Computed maximum shift of a host atom and outward shift of the neighbours of point defects in crystals that contain silicon

For 9 point defects in crystals that contain silicon I ran PBE calculations in VASP. The table gives the resulting maximum shift of a host atom and outward shift of the neighbours.

| crystal | crystal structure | defect | max. shift of a host atom (Å) | mean outward shift of neighbours (Å) |
|---|---|---|---|---|
| VNiSi | half-Heusler | V vacancy, cell of 23 atoms | 0.066 | 0.07 |
| Si3Ge3N8 | P-6 | Si-on-Ge antisite, cell of 28 atoms | 0.091 | -0.08 |
| CaSi2 | P4_332 | Ca vacancy, cell of 23 atoms | 0.127 | -0.02 |
| SiGe2Sn | Cm | Si-on-Sn antisite (site 2 of 3), cell of 36 atoms | 0.193 | -0.18 |
| SiSnC2 | P3m1 | C vacancy (next to 4 Si), cell of 31 atoms | 0.195 | 0.06 |
| NiSi | P2_13 | Ni-on-Si antisite, cell of 32 atoms | 0.195 | 0.15 |
| SiGe | R3m | Ge vacancy (site 1 of 4), cell of 31 atoms | 0.285 | -0.19 |
| SiGe2SnO8 | Cmm2 | O vacancy (next to 1 Ge, 1 O, 1 Si and 1 Sn), cell of 23 atoms | 0.767 | -0.21 |
| Si3Ge3Sn2 | Pm | Sn vacancy (site 1 of 2), cell of 31 atoms | 1.273 | -0.51 |

The maximum shift of a host atom ranges from 0.066 Å for the V vacancy in VNiSi to 1.273 Å for the Sn vacancy in Si3Ge3Sn2. Crystals with a larger maximum shift of a host atom mostly have a smaller outward shift of the neighbours. One exception: the Ni-on-Si antisite in NiSi has a larger maximum shift of a host atom than the Si-on-Ge antisite in Si3Ge3N8, 0.195 Å against 0.091 Å, but its outward shift of the neighbours is larger, 0.15 Å against -0.08 Å. Averaged over the 4 crystals that contain tin, the maximum shift of a host atom is 0.607 Å. For the others it is 0.153 Å. The Si-on-Sn antisite in SiGe2Sn and the Ni-on-Si antisite in NiSi have nearly the same maximum shift of a host atom, 0.193 Å and 0.195 Å, but clearly different outward shifts of the neighbours: -0.18 Å and 0.15 Å.